Computed defect formation energy, gap between filled and empty levels, maximum shift of a host atom and outward shift of the neighbours for point defects in crystals that contain silicon

The table below lists the defect formation energy, gap between filled and empty levels, maximum shift of a host atom and outward shift of the neighbours of 12 point defects in crystals that contain silicon, calculated with PBEsol in VASP 6.6.1.

```
crystal     crystal structure                                                            defect  defect formation energy (eV)  gap between filled and empty levels (eV)  max. shift of a host atom (Å)  mean outward shift of neighbours (Å)
Si5GeC6                  P3m1                        Si vacancy (site 3 of 5), cell of 47 atoms                         7.285                                       0.4                           0.32                                  0.27
Si5SnC6                  P3m1                        Si vacancy (site 3 of 5), cell of 47 atoms                         6.919                                       0.0                           0.29                                  0.25
La2Ti2SiO9               C2/m                        La vacancy (7-fold site), cell of 27 atoms                        14.122                                       0.0                           0.60                                  0.16
MgSiN2                 Pna2_1                                      Mg vacancy, cell of 31 atoms                         6.371                                       0.0                           0.24                                  0.16
Si                        R-3                        Si vacancy (site 2 of 2), cell of 31 atoms                         2.406                                       0.0                           0.71                                  0.05
W2MoSi6                  C222  Mo-on-Si antisite (next to 3 Mo, 5 Si and 2 W), cell of 36 atoms                         2.861                                       0.0                           0.07                                  0.02
SiGeSn2O8                Immm                               Ge-on-Sn antisite, cell of 24 atoms                         0.082                                       1.1                           0.12                                 -0.09
ZnSiO3                   C2/m                         O vacancy (site 2 of 3), cell of 29 atoms                         5.145                                       3.2                           0.55                                 -0.16
Ba3Si6N4O9                 P3                         O vacancy (site 1 of 3), cell of 43 atoms                         5.570                                       4.3                           0.34                                 -0.20
Si2CSO                     Cc                                       O vacancy, cell of 29 atoms                         5.012                                       1.9                           0.29                                 -0.24
Si2GeO6                    C2                         O vacancy (site 2 of 3), cell of 35 atoms                         5.440                                       4.3                           0.57                                 -0.27
HfSi3Ge2N8                 C2                        Si vacancy (site 1 of 2), cell of 27 atoms                         6.100                                       0.8                           1.69                                 -0.46
```

Among these crystals, the Si vacancy in HfSi3Ge2N8 has the smallest outward shift of the neighbours (-0.46 Å) and the Si vacancy in Si5GeC6 the largest (0.27 Å). As a rule, the larger the gap between filled and empty levels, the smaller the outward shift of the neighbours, though not without exceptions. The Si vacancy in Si and the Si vacancy in Si5GeC6 break the rule: the Si vacancy in Si5GeC6 has a larger gap between filled and empty levels (0.4 eV against 0.0 eV) and still a larger outward shift of the neighbours (0.27 Å against 0.05 Å).